The table below lists maximum gap near the Fermi level, defect formation energy and maximum atomic spin moment for 10 fluorine interstitials. All values are calculated, using PBEsol in VASP.

| crystal | crystal structure | defect | max. gap near the Fermi level (eV) | defect formation energy (eV) | max. spin moment of an atom (μB) |
|---|---|---|---|---|---|
| Ca6MnN5 | P6_3/mcm | F interstitial, cell of 25 atoms | 0.7 | −4.17 | 1.671 |
| LiAsF6 | R-3 | F interstitial, cell of 33 atoms | 2.7 | 1.45 | 0.661 |
| MgO | rock salt | F interstitial, cell of 33 atoms | 3.0 | 2.32 | 0.556 |
| LiAlO2 | R-3m | F interstitial, −0.75% biaxial strain in the (0001) plane, cell of 29 atoms | 4.7 | 2.42 | 0.421 |
| Li2HfMoO6 | R3 | F interstitial, cell of 41 atoms | 0.9 | −0.29 | 0.394 |
| TiO2 | P4_2/mnm | F interstitial, cell of 25 atoms | 0.9 | 1.02 | 0.393 |
| AlGaO3 | R32 | F interstitial, cell of 41 atoms | 3.6 | 2.66 | 0.236 |
| ScAl2InO6 | R3 | F interstitial, cell of 41 atoms | 2.9 | 1.69 | 0.149 |
| Sc3AlO6 | R3 | F interstitial, cell of 41 atoms | 4.1 | 0.61 | 0.135 |
| GaIn3O6 | R3 | F interstitial, cell of 41 atoms | 1.2 | 0.84 | 0.133 |

Crystals with a larger maximum gap near the Fermi level mostly have a higher defect formation energy as well. It's a tendency, not a rule. The F interstitial in LiAsF6 and the F interstitial in Sc3AlO6 are a counterexample. With 4.1 eV against 2.7 eV, the F interstitial in Sc3AlO6 has the larger maximum gap near the Fermi level. But its defect formation energy is lower: 0.61 eV, against 1.45 eV for the F interstitial in LiAsF6.